**Notes on volume per atom and density in crystals that contain lanthanum**

Calculated volume per atom and density for 7 crystals that contain lanthanum (PBEsol, VASP). The mean atomic mass needs no calculation beyond the formula.

| crystal | mean atomic mass (u) | volume per atom (Å³) | density (g/cm³) |
|---|---|---|---|
| La2FeCoSi2 (P-4m2) | 74.79 | 19.1 | 6.51 |
| LaLuFe4 (F-43m) | 89.54 | 15.5 | 9.60 |
| La2ScBiO6 (P4/mmm) | 62.77 | 15.0 | 6.97 |
| LaVO4 (I4_1/amd) | 42.31 | 14.9 | 4.71 |
| La2CdSnO6 (P4/mmm) | 60.49 | 14.2 | 7.10 |
| La2CuO4 (Cmce) | 57.91 | 13.3 | 7.20 |
| La2MgO4 (I4/mmm) | 52.30 | 13.3 | 6.53 |

The volume per atom broadly follows the mean atomic mass: a higher mean atomic mass usually comes with a larger volume per atom. The trend fails for La2CuO4 and LaVO4. Although the mean atomic mass of La2CuO4 is higher (57.91 u, against 42.31 u), its volume per atom is smaller, at 13.3 Å³ against 14.9 Å³.